Below are longitudinal speed of sound, transverse speed of sound and density of 11 crystals of space group Pm that contain boron, calculated with PET-MAD-S 1.6 using UPET 0.3.1.

\begin{tabular}{lrrr}
\hline
crystal & longitudinal speed of sound (km/s) & transverse speed of sound (km/s) & density (g/cm³) \\
\hline
Ti3VB4 & 9.2 & 5.92 & 4.8 \\
Al2GaIn2B3P8 & 6.9 & 4.08 & 3.7 \\
Y2GaBP4 & 6.3 & 3.63 & 3.9 \\
Al2Ga3In2BP8 & 6.2 & 3.55 & 3.8 \\
Mg6AlB3S12 & 6.4 & 3.48 & 2.3 \\
Mg6Al3BS12 & 6.0 & 3.32 & 2.3 \\
Y2GaBAs4 & 5.0 & 2.81 & 5.2 \\
Y2GaBSb4 & 4.2 & 2.45 & 5.7 \\
InBSbAs & 4.4 & 2.32 & 5.9 \\
In3B5As8 & 3.5 & 2.21 & 5.2 \\
B5Sb3As8 & 3.2 & 1.89 & 5.1 \\
\hline
\end{tabular}

On the whole, transverse speed of sound follows longitudinal speed of sound: where the longitudinal speed of sound is higher, the transverse speed of sound tends to be higher. Compare Mg6AlB3S12 with Y2GaBP4. Mg6AlB3S12 has the higher longitudinal speed of sound, 6.4 km/s against 6.3 km/s, and still its transverse speed of sound of 3.48 km/s is lower than the 3.63 km/s of Y2GaBP4. The 4 crystals that contain arsenic have a mean transverse speed of sound of 2.31 km/s, the others one of 3.78 km/s.